The following 12 crystals of space group P1 are listed with their transverse speed of sound, mean nearest-neighbour distance and Poisson's ratio, as calculated in MACE with MACE-MPA-0.

```
crystal	transverse speed of sound (km/s)	mean nearest-neighbour distance (Å)	Poisson's ratio
MgZn3Si4N8	5.0	1.83	0.254
Si22SnC	4.1	2.28	0.255
HfTiV2O8	3.6	1.89	0.306
Al2Ga4AsP5	3.4	2.39	0.287
NaLiLa2Hf4O12	3.3	2.13	0.260
Ru3OsGeSn3	2.5	2.58	0.290
SiGeS3O	2.5	1.93	0.234
SiGe2SnO8	2.4	1.73	0.208
Mg2InCuSe4	1.9	2.52	0.339
MnReSb8	1.9	2.64	0.260
Cu2HgGeS4	1.7	2.30	0.342
Rb3KSn2I12	0.7	3.10	0.376
```

The table shows a tendency toward a larger mean nearest-neighbour distance in crystals with a higher Poisson's ratio. Against the tendency: Poisson's ratio 0.342 for Cu2HgGeS4 and 0.260 for MnReSb8, mean nearest-neighbour distance 2.30 Å and 2.64 Å. The mean nearest-neighbour distance of Cu2HgGeS4 is thus smaller despite its higher Poisson's ratio. The largest mean nearest-neighbour distance belongs to Rb3KSn2I12, at 3.10 Å. The smallest belongs to SiGe2SnO8, at 1.73 Å.